**Table of electron affinity, surface energy and ionisation energy for films with (11-20) faces that contain phosphorus**

The electron affinity, surface energy and ionisation energy given here for 8 films with (11-20) faces that contain phosphorus are calculated values, obtained with r2SCAN+D3(BJ)-ATM in the unnamed plane-wave code.

```
crystal          crystal structure    film  electron affinity (eV)  surface energy (J/m²)  ionisation energy (eV)
In4AsP3(11-20)                P3m1   6.3 Å                   4.127                  0.750                   5.619
GaIn4P5(11-20)                 R3m   6.1 Å                   4.571                  0.867                   5.452
ZnAlPS(11-20)                  R3m  13.4 Å                   3.900                  0.914                   6.066
BP(11-20)                     R-3m   6.4 Å                   4.784                  2.250                   5.377
InP(11-20)                wurtzite   8.4 Å                   3.727                  0.743                   5.609
AlGaInP3(11-20)               P3m1   9.9 Å                   4.245                  0.936                   5.609
CsCd4P3(11-20)                R-3m   4.3 Å                   1.952                  0.497                   3.336
Ga2SbP(11-20)                  R3m   4.1 Å                   3.652                  0.556                   5.395
```

Among the crystals listed, BP(11-20) has the highest surface energy, at 2.250 J/m², and CsCd4P3(11-20) the lowest, at 0.497 J/m². A higher surface energy is in general accompanied by a larger electron affinity. An exception is formed by ZnAlPS(11-20) and In4AsP3(11-20): ZnAlPS(11-20) has the higher surface energy (0.914 J/m² against 0.750 J/m²), yet its electron affinity is smaller (3.900 eV against 4.127 eV).